The table lists lattice parameter a and formation energy for 9 crystals of the Cu3Au type that contain lead. We compute all values with PBE in GPAW 26.7.0.

| crystal | a (Å) | formation energy (eV/atom) |
|---|---|---|
| Pt3Pb | 4.126 | -0.093 |
| Al3Pb | 4.413 | 0.283 |
| Ga3Pb | 4.490 | 0.064 |
| AlPb3 | 4.878 | 0.167 |
| MgPb3 | 4.896 | -0.016 |
| CaPb3 | 4.959 | -0.332 |
| LaPb3 | 4.969 | -0.464 |
| SrPb3 | 5.047 | -0.359 |
| Ca3Pb | 5.081 | -0.389 |

The table shows the lattice parameter a mostly running against the formation energy: higher formation energy, smaller lattice parameter a. Compare AlPb3 with Pt3Pb: the formation energy of AlPb3 is higher (0.167 eV/atom against -0.093 eV/atom), and still its lattice parameter a is larger, at 4.878 Å against 4.126 Å.